Calculated volume per atom and maximum zone-centre phonon frequency without LO shift for crystals that contain hafnium

Listed are 7 crystals that contain hafnium with their volume per atom and maximum zone-centre phonon frequency without LO shift, as calculated in SevenNet with SevenNet-0+D3(BJ). The mean atomic mass was not calculated but followed from the formula.

\begin{tabular}{lrrrr}
\hline
crystal & structure & mean atomic mass (u) & volume per atom (Å³) & max. phonon at Γ, no LO shift (cm⁻¹) \\
\hline
ZrHf2Se6 & P-3m1 & 102 & 24.2 & 248 \\
ZrHf2S6 & R-3 & 71 & 21.6 & 338 \\
CaHf2PbO6 & P4/mmm & 70 & 13.9 & 843 \\
BaSrHf2O6 & P4/mmm & 68 & 14.3 & 767 \\
ZrHfO4 & I4\_1/a & 56 & 11.3 & 683 \\
HfSiN2O & Cc & 50 & 15.1 & 985 \\
Sc2ZrHfO7 & Cmc2\_1 & 43 & 12.9 & 816 \\
\hline
\end{tabular}

The maximum zone-centre phonon frequency without LO shift ranged from 248 cm⁻¹ for ZrHf2Se6 to 985 cm⁻¹ for HfSiN2O. A tendency showed between maximum zone-centre phonon frequency without LO shift and mean atomic mass: as one rose, the other mostly fell. The comparison of CaHf2PbO6 with ZrHfO4 ran the other way. With 843 cm⁻¹ against 683 cm⁻¹, CaHf2PbO6 had the higher maximum zone-centre phonon frequency without LO shift, yet its mean atomic mass of 70 u was higher than the 56 u of ZrHfO4. The 4 crystals that contain zirconium had a mean maximum zone-centre phonon frequency without LO shift of 521 cm⁻¹, the others one of 865 cm⁻¹.